### Mean nearest-neighbour distance, density, density of states at the Fermi level and formation energy of crystals of three elements

Calculations with PBE+D3(BJ) in VASP gave the mean nearest-neighbour distance, density, density of states at the Fermi level and formation energy of 10 crystals of three elements, which are listed in the table.

| crystal | structure | mean nearest-neighbour distance (Å) | density (g/cm³) | DOS at the Fermi level (states/eV per atom) | formation energy (eV/atom) |
|---|---|---|---|---|---|
| SiPbSb2 | R3m | 2.6822 | 5.7 | 0.282 | 0.2985 |
| ZrTiSe4 | P2/m | 2.5859 | 5.6 | 0.210 | -1.2121 |
| NbTeSe | R3m | 2.6589 | 7.1 | 0.930 | -0.6365 |
| PdPbBi | I4mm | 2.9481 | 12.1 | 0.413 | -0.2152 |
| TiSiS2 | Pmm2 | 2.4446 | 3.5 | 0.181 | -0.7472 |
| Sc4Te3Se3 | Cm | 2.7742 | 5.7 | 0.158 | -1.3138 |
| NbPtS4 | P2/m | 2.4223 | 6.1 | 0.688 | -0.6398 |
| NbSeS | R3m | 2.5055 | 5.7 | 0.923 | -1.0141 |
| Ga4Te3Se3 | Cm | 2.6299 | 6.1 | 0.264 | -0.2481 |
| TiSnS4 | P2/m | 2.4665 | 4.0 | 0.157 | -0.8895 |

At the two ends of the range of density of states at the Fermi level stood NbTeSe with 0.930 states/eV per atom and TiSnS4 with 0.157 states/eV per atom. In most pairs of crystals, the one with the higher density of states at the Fermi level also had the higher density. Not every pair followed it. NbSeS had a higher density of states at the Fermi level than Ga4Te3Se3 (0.923 states/eV per atom against 0.264 states/eV per atom), but a density of 5.7 g/cm³, which was lower than the 6.1 g/cm³ of Ga4Te3Se3. The 3 crystals that contain niobium averaged 0.847 states/eV per atom in density of states at the Fermi level, while all other crystals averaged 0.238 states/eV per atom.